Calculated outward shift of the neighbours, defect formation energy and maximum shift of a host atom for nitrogen vacancies

Below are the outward shift of the neighbours, defect formation energy and maximum shift of a host atom of 16 nitrogen vacancies, all calculated with MACE-MPA-0 in MACE 0.3.16.

```
crystal    crystal structure                                                                                      defect  mean outward shift of neighbours (Å)  defect formation energy (eV)  max. shift of a host atom (Å)
Sc3AlN4               P4/mmm                                                  N vacancy (next to 6 Sc), cell of 31 atoms                                  0.08                         3.468                           0.11
ZrHfN2                P4/mmm  N vacancy (next to 4 Hf and 2 Zr), +1% biaxial strain in the (001) plane, cell of 31 atoms                                  0.03                         3.109                           0.05
Zr2TiN3                P-3m1                                                  N vacancy (next to 6 Zr), cell of 23 atoms                                  0.01                         3.092                           0.02
SiGe5N8                   Pm                                                   N vacancy (site 6 of 8), cell of 27 atoms                                 -0.12                         1.923                           0.17
WMo3N4                 P-6m2                                          N vacancy (next to 3 Mo and 3 W), cell of 31 atoms                                 -0.06                         1.422                           0.07
Ta6CN2                 P-31m                                                                 N vacancy, cell of 26 atoms                                  0.00                         3.210                           0.01
HfNbCN                 P-6m2                                                                 N vacancy, cell of 31 atoms                                  0.02                         2.199                           0.08
Ti3NbN4               P4/mmm                                         N vacancy (next to 4 Nb and 2 Ti), cell of 31 atoms                                 -0.02                         1.214                           0.05
Ta2NbN3                  P-6                                                                 N vacancy, cell of 35 atoms                                 -0.05                         2.168                           0.19
Zr2HfN3                P-3m1                                                   N vacancy (site 2 of 4), cell of 35 atoms                                  0.03                         3.100                           0.09
ZnSnN2                 P-6m2                                         N vacancy (next to 3 Sn and 2 Zn), cell of 31 atoms                                 -0.07                         0.087                           0.12
Zr3Hf3CN5               P2/m                                                   N vacancy (site 3 of 3), cell of 23 atoms                                  0.02                         3.267                           0.04
InAlN2                    Cm                                                   N vacancy (site 1 of 6), cell of 35 atoms                                  0.02                         1.349                           0.66
ZrTi2N3                P-3m1                                         N vacancy (next to 3 Ti and 3 Zr), cell of 23 atoms                                  0.04                         2.795                           0.07
ZrWN2                    P-6                                                                 N vacancy, cell of 35 atoms                                 -0.10                         0.828                           0.41
Nb3CN2                 P-6m2                                                                 N vacancy, cell of 23 atoms                                  0.02                         2.899                           0.03
```

Of all the crystals here, the N vacancy in Sc3AlN4 has the largest outward shift of the neighbours (0.08 Å) and the N vacancy in SiGe5N8 the smallest (-0.12 Å). Crystals with a higher defect formation energy mostly have a larger outward shift of the neighbours as well, though not in every case. Compare the N vacancy in Ta6CN2 with the N vacancy in ZrTi2N3. The defect formation energy of the N vacancy in Ta6CN2 is higher (3.210 eV against 2.795 eV), and still its outward shift of the neighbours of 0.00 Å is smaller than that of the N vacancy in ZrTi2N3, which is 0.04 Å.

The defect energies are for neutral defects, with atoms exchanged with the pure elements.